This table holds calculated values, not measured ones: the band gaps of 10 crystals that contain sulfur, obtained with r2SCAN+rVV10 in VASP 6.6.1. Before these calculations, I relaxed the crystal structures with r2SCAN. I did not calculate the mean atomic mass. It comes directly from the chemical formula.

```
crystal    structure  band gap (eV)  mean atomic mass (u)
MgZnS2           R3m          2.990                  38.5
CsTaS3        P6_3mc          0.669                  82.0
NaInS2         I-42d          2.486                  50.5
TlS           I4/mcm          0.816                 118.2
Nb5S4           I4/m          0.000                  65.9
Pb2SeS        P4/mmm          0.522                 131.4
PdSnTe2S2       P2/m          0.000                  90.7
Ba2Au2CS       P-6m2          0.000                 118.8
WS3             Cmcm          0.529                  70.0
Ag3PS4        Pmn2_1          1.551                  60.4
```

A higher mean atomic mass usually goes with a smaller band gap here. The tendency does not hold for TlS and Nb5S4. The mean atomic mass of TlS is 118.2 u and that of Nb5S4 is 65.9 u, but the band gap of TlS, 0.816 eV, is larger than the 0.000 eV of Nb5S4. A further exception is Pb2SeS. Its mean atomic mass is higher than that of PdSnTe2S2 (131.4 u against 90.7 u), yet its band gap is larger (0.522 eV against 0.000 eV).